Films with (110) faces: calculated mean nearest-neighbour distance and surface energy

We collect here the mean nearest-neighbour distance and surface energy of 7 films with (110) faces. Each value was computed with PET-OMat-S using UPET.

<table>
<tr><th>crystal</th><th>crystal structure</th><th>film</th><th>mean nearest-neighbour distance (Å)</th><th>surface energy (J/m²)</th></tr>
<tr><td>SnSe(110)</td><td>rock salt</td><td>18.9 Å</td><td>2.91</td><td>0.3</td></tr>
<tr><td>MgCuSb(110)</td><td>half-Heusler</td><td>10.9 Å</td><td>2.64</td><td>0.7</td></tr>
<tr><td>Sc3AlInN5(110)</td><td>I4mm</td><td>4.5 Å</td><td>2.10</td><td>0.9</td></tr>
<tr><td>TiSi2(110)</td><td>Cmcm</td><td>10.3 Å</td><td>2.49</td><td>1.8</td></tr>
<tr><td>VFe(110)</td><td>CsCl type</td><td>6.1 Å</td><td>2.43</td><td>2.4</td></tr>
<tr><td>NiW(110)</td><td>P4/mmm</td><td>11.3 Å</td><td>2.58</td><td>2.7</td></tr>
<tr><td>IrRu(110)</td><td>P4/mmm</td><td>11.4 Å</td><td>2.64</td><td>3.1</td></tr>
</table>

IrRu(110) shows the highest surface energy in the table, with 3.1 J/m². SnSe(110) lies at the other end, with 0.3 J/m². The mean nearest-neighbour distance and the surface energy do not appear to be related in any clear way in these data.